# Computed Debye temperature, elastic constant C44 and density of crystals that contain platinum

The table lists 7 crystals that contain platinum together with their Debye temperature, elastic constant C44 and density, calculated with PET-MAD-S 1.6 in UPET.

\begin{tabular}{lrrr}
\hline
crystal & elastic Debye temperature (K) & C44 (GPa) & density (g/cm³) \\
\hline
HfPtSi (half-Heusler) & 300.1 & 78.91 & 12.0 \\
Zr4PdPt3Ge4 (P-43m) & 284.7 & 63.85 & 9.5 \\
BaPtSn (P2\_13) & 154.0 & 17.80 & 8.2 \\
Hf3PtS8 (R-3m) & 247.7 & 20.09 & 6.1 \\
Sr2ZnPt (R3m) & 173.7 & 13.31 & 5.4 \\
Cs2PtI6 (Fm-3m) & 100.7 & 7.45 & 5.3 \\
K2PtF4 (P4/mmm) & 210.1 & 11.45 & 4.6 \\
\hline
\end{tabular}

Crystals with a higher density tend to have a higher elastic constant C44 as well. The tendency does not hold for BaPtSn and Hf3PtS8. With a density of 8.2 g/cm³, BaPtSn exceeds Hf3PtS8 (6.1 g/cm³), but the elastic constant C44 of BaPtSn, 17.80 GPa, is lower than that of Hf3PtS8, 20.09 GPa.